## Results for crystals that contain barium: band gap and volume per atom

The band gap and volume per atom of 8 crystals that contain barium were computed with r2SCAN. VASP was used for all runs, and the table shows the results.

| crystal | structure | band gap (eV) | volume per atom (Å³) |
|---|---|---|---|
| Ba3Ca | Fm-3m | 0.000 | 58.85 |
| KBaI3 | Pnma | 4.561 | 49.81 |
| Ba4BiPO | I4mm | 0.897 | 35.13 |
| BaLi3GaTe4 | P-43m | 1.607 | 33.54 |
| BaSrCl2F2 | Imma | 6.197 | 21.68 |
| Ba2Cu2CS | P-6m2 | 0.000 | 20.75 |
| BaPd3O4 | Cmmm | 0.000 | 16.16 |
| BaMgHfTiO6 | F-43m | 2.223 | 12.91 |

In this table, the band gap and the volume per atom show no clear relation.